### Crystals of space group C2: band gaps

We calculated the band gaps of 8 crystals of space group C2 with PBE+D3(BJ), using CP2K 2026.2. The table collects the results. The crystal structures were relaxed beforehand with PBEsol, a different method from the one used here. Mean atomic mass comes straight from the formula, not from the calculations.

```
crystal       mean atomic mass (u)  band gap (eV)
Si3GeO8                         24          4.763
MgZn5O6                         37          1.075
K2Ag2SiGeO6                     41          1.341
SnSiO4                          35          3.149
Si3SnO8                         28          3.608
Al2B3N5                         16          3.342
Cs2Ag2SiGeO6                    57          1.630
Rb2Ag2SiGeO6                    49          1.504
```

Crystals with a larger band gap mostly have a lower mean atomic mass. Compare Cs2Ag2SiGeO6 and MgZn5O6. The band gap of Cs2Ag2SiGeO6 is larger, 1.630 eV against 1.075 eV, but its mean atomic mass is higher: 57 u against 37 u.